## Crystals with the Heusler structure that contain arsenic: calculated lattice parameter a and band gap

Using GPAW with r2SCAN+D3(BJ), we obtained the lattice parameter a and band gap of 6 crystals with the Heusler structure that contain arsenic, listed below. We list the mean atomic mass for reference. It follows from the formula.

```
crystal  a (Å)  mean atomic mass (u)  band gap (eV)
Ba2AuAs   7.96                136.64            0.8
Sr2AuAs   7.56                111.78            0.7
Ca2AuAs   7.18                 88.01            0.4
Mg2AuAs   6.63                 80.13            0.0
NaLi2As   6.33                 27.95            1.7
Li2AuAs   6.16                 71.44            0.0
```

Among these crystals, Ba2AuAs has the largest lattice parameter a (7.96 Å) and Li2AuAs the smallest (6.16 Å). The mean atomic mass and the lattice parameter a broadly rise together: where the mean atomic mass is higher, the lattice parameter a is mostly larger. Li2AuAs and NaLi2As go against this trend: Li2AuAs has the higher mean atomic mass of the two (71.44 u against 27.95 u), yet its lattice parameter a is smaller (6.16 Å against 6.33 Å). The lattice parameter a grows steadily as one element is replaced by the next heavier one in its group (Mg2AuAs 6.63 Å, Ca2AuAs 7.18 Å, Sr2AuAs 7.56 Å, Ba2AuAs 7.96 Å).